The table below lists the minimum optical phonon frequency and static permittivity of 10 crystals of three elements, as calculated with LDA in the unnamed code.

```
crystal                    min. optical phonon at Γ (cm⁻¹)  static relative permittivity
LaAsO4 (I4_1/amd)                                       78                         10.57
ScAlN2 (R-3m)                                          224                         30.65
BaSnO3 (cubic perovskite)                              128                         21.00
AlGaO3 (R3c)                                           197                         12.17
CaHfF6 (Fm-3m)                                          18                          5.50
Sr4ICl7 (Pm)                                            49                         11.20
GaInO3 (P6_3/mmc)                                       85                         12.22
Si3Ge3N8 (Imm2)                                        177                         13.89
AlInO3 (P6_3/mmc)                                       94                         10.22
CaZrF6 (Fm-3m)                                          19                          5.69
```

- The highest minimum optical phonon frequency in the table is found for ScAlN2 (224 cm⁻¹), the lowest for CaHfF6 (18 cm⁻¹).
- As a rule, the crystals with the higher minimum optical phonon frequency are also those with the higher static permittivity.
- AlGaO3 and BaSnO3 run against this tendency. Although AlGaO3 has the higher minimum optical phonon frequency (197 cm⁻¹, compared with 128 cm⁻¹ for BaSnO3), its static permittivity of 12.17 is lower than the 21.00 of BaSnO3.
- The 3 crystals that contain aluminium have a mean minimum optical phonon frequency of 172 cm⁻¹, the others one of 79 cm⁻¹.